Computed elastic constant C33, volume per atom, density and transverse speed of sound for crystals of space group I-42m

For 19 crystals of space group I-42m, the elastic constant C33, volume per atom, density and transverse speed of sound have been calculated with PET-OMat-S, using UPET. The results are collected in the table below.

```
crystal	C33 (GPa)	volume per atom (Å³)	density (g/cm³)	transverse speed of sound (km/s)
BeAl2SiN4	341	9.59	3.18	6.66
AlCd2AgO4	104	14.94	5.88	1.98
In2CdSnP4	84	26.33	4.61	2.60
GaAgHg2Se4	55	28.25	6.57	1.54
TaCu3Se4	80	22.31	6.40	1.62
CaCu2GeSe4	42	24.61	4.69	1.73
AlCd2AgS4	70	23.83	4.25	2.06
Li3NbO4	88	11.83	3.12	3.29
Zn2AlCuSe4	84	22.88	4.87	2.43
In2CdSiAs4	75	27.21	5.11	2.33
Mn2GaAgSe4	59	25.61	4.89	1.79
Mg2InCuS4	77	22.38	3.29	2.61
GaAgHg2Te4	45	34.27	6.60	1.49
HfCoCu2Se4	75	22.90	6.17	1.48
Ag3PTe4	46	31.31	5.73	1.41
ScZn2CuSe4	75	24.20	4.76	1.93
Li3VO4	100	10.96	2.57	3.88
NaAg2PS4	48	22.91	3.61	2.07
Mg3BeO4	172	10.77	2.81	5.01
```

In general, the larger the volume per atom, the lower the elastic constant C33, with some exceptions. The comparison of In2CdSnP4 with NaAg2PS4 runs against this tendency. Although the volume per atom of In2CdSnP4 is larger, at 26.33 Å³ compared with 22.91 Å³, its elastic constant C33 of 84 GPa is higher than the 48 GPa of NaAg2PS4. The values of elastic constant C33 are bounded by those of BeAl2SiN4 and CaCu2GeSe4, at 341 GPa and 42 GPa respectively.